Each of the 14 crystals that contain magnesium in the table was calculated with PBEsol in VASP 6.6.1, and the table gives the resulting mean nearest-neighbour distance, reflectance at 589 nm and formation energy.

| crystal | structure | mean nearest-neighbour distance (Å) | reflectance at 589 nm (%) | formation energy (eV/atom) |
|---|---|---|---|---|
| Mg2HgAs2 | P3m1 | 2.72 | 49 | −0.351 |
| MgAs3P | Pc | 2.40 | 42 | −0.204 |
| MgGe2SeS2 | I4/mmm | 2.68 | 54 | −0.605 |
| Mg5HgO6 | P-6m2 | 2.06 | 12 | −2.243 |
| MgZnGa2In2O8 | Pm | 1.99 | 14 | −1.921 |
| MgSiO3 | Cmcm | 1.85 | 9 | −2.743 |
| Mg7CdSi4 | P-43m | 2.73 | 57 | −0.121 |
| Mg2PN3 | Cmc2_1 | 1.78 | 14 | −1.083 |
| Mg4ZnHgAs4 | P3m1 | 2.67 | 46 | −0.404 |
| Mg3ZnSe2S2 | Cmm2 | 2.42 | 19 | −1.151 |
| MgAs2P2 | P2_1/c | 2.36 | 39 | −0.222 |
| MgSn2SeS2 | I4/mmm | 2.69 | 49 | −0.714 |
| Mg5HgSe2S4 | P3m1 | 2.47 | 18 | −1.145 |
| CaMg2AsN | P4/mmm | 2.34 | 36 | −0.913 |

On the whole, mean nearest-neighbour distance and reflectance at 589 nm rise together in this table: where the mean nearest-neighbour distance is larger, the reflectance at 589 nm is mostly higher too. A departure from this pattern is seen for Mg5HgSe2S4 and MgAs2P2. Their mean nearest-neighbour distances are 2.47 Å and 2.36 Å, so Mg5HgSe2S4 has the larger mean nearest-neighbour distance, but the reflectances at 589 nm are 18 % and 39 %, so the reflectance at 589 nm of Mg5HgSe2S4 is lower.

Of the crystals in the table, 3 contain oxygen. Their mean reflectance at 589 nm is 12 %, against 38 % for the others. Among these crystals, Mg7CdSi4 has the highest reflectance at 589 nm, 57 %, and MgSiO3 has the lowest, 9 %.